Crystals that contain tin, with mean nearest-neighbour distance, density of states near the Fermi level and density

Calculated mean nearest-neighbour distance, density of states near the Fermi level and density are tabulated for 9 crystals that contain tin. Calculations were done with r2SCAN in GPAW.

```
crystal,mean nearest-neighbour distance (Å),DOS within 0.2 eV of the Fermi level (states/eV per atom),density (g/cm³)
Ge3Sn (P2_1/m),2.523,0.1,5.43
CdSnTeSe (P4/mmm),2.991,0.2,6.63
MgAuSn (half-Heusler),2.790,0.3,8.44
LiSnS3 (P4mm),2.492,0.4,2.98
Cu2SnSb (Cmmm),2.926,0.4,8.11
AgAuSn6Bi2 (P2),2.859,0.4,8.84
Ni4CuSn5 (P4/m),2.689,0.5,8.97
CoAuSn2 (P-3m1),2.619,0.5,10.60
VRh2Sn (I4/mmm),2.742,0.7,10.14
```

A tendency is seen: as the density of states near the Fermi level rises, the density mostly rises with it. Compare LiSnS3 (density of states near the Fermi level 0.4 states/eV per atom, density 2.98 g/cm³) with CdSnTeSe (density of states near the Fermi level 0.2 states/eV per atom, density 6.63 g/cm³). LiSnS3 has the higher density of states near the Fermi level, yet the lower density. The highest density of states near the Fermi level is found for VRh2Sn (0.7 states/eV per atom), the lowest for Ge3Sn (0.1 states/eV per atom).